Numerical experiment: volume per atom, formation energy and shear modulus of crystals that contain germanium

The table lists the volume per atom, formation energy and shear modulus of 10 crystals that contain germanium, all calculated with PET-OMAD-S in UPET.

| crystal | structure | volume per atom (Å³) | formation energy (eV/atom) | shear modulus (GPa) |
|---|---|---|---|---|
| SiGe2 | Imm2 | 21.7 | 0.0091 | 43 |
| ZrHfTi2Si4Ge4 | C222 | 15.8 | -0.5637 | 87 |
| Ge4TeSe2S | C2/m | 21.9 | -0.1898 | 33 |
| Pt8Si3Ge | P4/mmm | 15.6 | -0.6551 | 53 |
| Si4Ge5Sn | I-4m2 | 22.5 | 0.0391 | 37 |
| SiGe9 | R3m | 22.5 | 0.0049 | 41 |
| Si6GeSn4C | P-4m2 | 22.4 | 0.3407 | 31 |
| Si4GeSn2PbC4 | Cm | 16.9 | 0.4075 | 29 |
| Ge2SnPb3 | P3m1 | 33.6 | 0.2351 | 12 |
| Pt2Ir2Si3Ge | Pm | 14.8 | -0.6898 | 76 |

On the whole, the shear modulus is lower where the formation energy is higher. A departure from this is found for SiGe2 and Ge4TeSe2S. Although the formation energy of SiGe2 is higher (0.0091 eV/atom versus -0.1898 eV/atom), its shear modulus is higher (43 GPa versus 33 GPa).